Young's modulus and volume per atom of crystals of space group P3m1, calculated values

For 17 crystals of space group P3m1, the Young's modulus and volume per atom given below were calculated at the PET-OMAD-S level using UPET.

| crystal | Young's modulus (GPa) | volume per atom (Å³) |
|---|---|---|
| HgGeAsN | 77.25 | 19.610 |
| InB2N3 | 292.26 | 8.698 |
| GaB3As2N2 | 175.41 | 11.148 |
| Zn2CdTeSe2 | 54.46 | 26.103 |
| Al5InP3N3 | 118.61 | 15.648 |
| AlB2SbAs2 | 134.31 | 18.096 |
| AlGa2As3 | 93.17 | 22.789 |
| InCuAu2Bi | 28.87 | 20.432 |
| Al4Ga2P5N | 102.14 | 18.789 |
| AlGa5PN5 | 205.36 | 12.402 |
| GeSn3C2 | 97.75 | 19.559 |
| PdPtSnBi | 88.76 | 21.105 |
| Si5Ge | 122.74 | 20.413 |
| V3Al2WC2 | 290.26 | 12.073 |
| MgZnCd4Te4Se2 | 39.83 | 30.772 |
| Zn2CdHgTe4 | 43.51 | 31.169 |
| ZnCd4HgTe4Se2 | 39.13 | 31.226 |

- The table shows Young's modulus and volume per atom moving in opposite directions: where the Young's modulus is higher, the volume per atom is mostly smaller.
- The tendency does not hold for Zn2CdTeSe2 and InCuAu2Bi. Although Zn2CdTeSe2 has a higher Young's modulus (54.46 GPa, against 28.87 GPa for InCuAu2Bi), its volume per atom of 26.103 Å³ is larger than the 20.432 Å³ of InCuAu2Bi.
- Of all entries, the volume per atom is largest for ZnCd4HgTe4Se2, at 31.226 Å³, and smallest for InB2N3, at 8.698 Å³.
- For the 4 crystals that contain cadmium, the volume per atom averages 29.817 Å³. The remaining crystals average 16.982 Å³.